Calculated effective electron mass, band gap and effective hole mass of sheets that contain selenium

This table gives the effective electron mass, band gap and effective hole mass of 6 sheets that contain selenium. The figures were calculated, using PBE within GPAW 26.7.0. Structural relaxation was carried out earlier with rev-vdW-DF2 and not repeated for these calculations.

| crystal | form | electron mass (mₑ) | band gap (eV) | hole mass (mₑ) |
|---|---|---|---|---|
| GeSnSeS | 3 layers | 0.41 | 0.568 | 0.43 |
| MoSe2 | 4 layers | 0.62 | 0.954 | 0.98 |
| Ge2SeS | single layer | 0.28 | 1.287 | 0.29 |
| ScGe2SbSe5 | single layer | 0.36 | 0.770 | 0.30 |
| Ge2Sn2Se3S | single layer | 0.21 | 0.836 | 0.24 |
| B2SeC | single layer | 0.44 | 0.583 | 0.25 |

There is a tendency, rather than a strict rule, for a larger effective electron mass to accompany a larger effective hole mass. One case running against this is B2SeC, whose effective electron mass (0.44 mₑ) exceeds that of ScGe2SbSe5 (0.36 mₑ) while its effective hole mass (0.25 mₑ) is smaller than that of ScGe2SbSe5 (0.30 mₑ).